## Table of mean nearest-neighbour distance and band gap for crystals that contain zirconium

Calculations with WC in GPAW gave mean nearest-neighbour distance and band gap for 13 crystals that contain zirconium, as tabulated below.

\begin{tabular}{lrrr}
\hline
crystal & structure & mean nearest-neighbour distance (Å) & band gap (eV) \\
\hline
ZrTaC2 & P-6 & 2.159 & 0.00 \\
Zr2TiZn & P4/mmm & 2.933 & 0.00 \\
ZrGa5Co & P4/mmm & 2.548 & 0.00 \\
ZrHfN2 & P4/mmm & 2.264 & 0.00 \\
ZrCdCu2 & Heusler & 2.732 & 0.00 \\
ZrCo6Si5Ge & P6mm & 2.365 & 0.00 \\
PbZrO3 & cubic perovskite & 2.238 & 2.32 \\
Sr2ZrTiO6 & I4/m & 2.101 & 2.68 \\
ZrSi5N8 & F-43m & 1.864 & 3.14 \\
Ba2ZrSnO6 & P4/mmm & 2.241 & 3.33 \\
ZrO2 & P4\_2/mnm & 2.092 & 3.60 \\
ZrO2 & P4\_2/nmc & 2.067 & 4.03 \\
Ba2ZrSnO6 & Fm-3m & 2.243 & 4.13 \\
\hline
\end{tabular}

Mean nearest-neighbour distance and band gap tend to move in opposite directions: where mean nearest-neighbour distance is larger, band gap is usually smaller. The tendency does not hold for Ba2ZrSnO6 (Fm-3m) and Sr2ZrTiO6. With mean nearest-neighbour distance values of 2.243 Å and 2.101 Å, the band gap of Ba2ZrSnO6 (Fm-3m) is larger: 4.13 eV against 2.68 eV. The 6 crystals that contain oxygen have a mean band gap of 3.35 eV. The others average 0.45 eV. ZrHfN2 (mean nearest-neighbour distance 2.264 Å, band gap 0.00 eV) and Ba2ZrSnO6 (Fm-3m) (mean nearest-neighbour distance 2.243 Å, band gap 4.13 eV) match closely in mean nearest-neighbour distance but not in band gap. WC usually gives band gaps that are smaller than those measured.